Films with (110) faces: minimum direct gap, surface energy and electron affinity from calculation

The table below lists the minimum direct gap, surface energy and electron affinity of 16 films with (110) faces, all calculated with PBEsol in Quantum ESPRESSO.

| crystal | crystal structure | film | minimum direct gap (eV) | surface energy (J/m²) | electron affinity (eV) |
|---|---|---|---|---|---|
| HfSiO4(110) | I4_1/amd | 9.3 Å | 4.5 | 1.38 | 3.39 |
| Sc3InN4(110) | P4/mmm | 9.0 Å | 1.0 | 1.17 | 2.95 |
| SiGeO4(110) | C222_1 | 14.9 Å | 4.3 | 0.96 | 4.09 |
| CaSe(110) | rock salt | 10.5 Å | 1.6 | 0.89 | 2.66 |
| GaAs(110) | zinc blende | 10.0 Å | 1.0 | 0.69 | 4.25 |
| ZrTiO4(110) | C2/m | 3.6 Å | 3.8 | 0.60 | 3.90 |
| Cd2As2O7(110) | C2/m | 5.5 Å | 2.2 | 0.57 | 5.44 |
| TiO2(110) | rutile | 13.0 Å | 2.1 | 0.53 | 5.35 |
| Ga2InAs3(110) | Cmc2_1 | 12.0 Å | 0.9 | 0.52 | 4.05 |
| KF(110) | rock salt | 3.8 Å | 4.9 | 0.37 | 0.94 |
| RbH(110) | rock salt | 12.6 Å | 2.6 | 0.27 | 0.84 |
| Na4H3F(110) | P4/mmm | 7.1 Å | 3.5 | 0.24 | 0.77 |
| Pb3SeS2(110) | I4/mmm | 11.9 Å | 1.0 | 0.23 | 3.40 |
| HgSe(110) | zinc blende | 13.1 Å | 0.2 | 0.19 | 5.02 |
| CsKS(110) | half-Heusler | 10.9 Å | 1.9 | 0.19 | 1.39 |
| Sn2IF3(110) | Cmcm | 4.1 Å | 2.9 | 0.14 | 2.93 |

Of all entries, Sn2IF3(110) has the lowest surface energy at 0.14 J/m², whereas HfSiO4(110) reaches 1.38 J/m², the highest surface energy listed. For these entries, knowing the surface energy does not allow the electron affinity to be judged in any clear way. The 3 crystals that contain fluorine have a mean surface energy of 0.25 J/m², compared with 0.63 J/m² for the rest.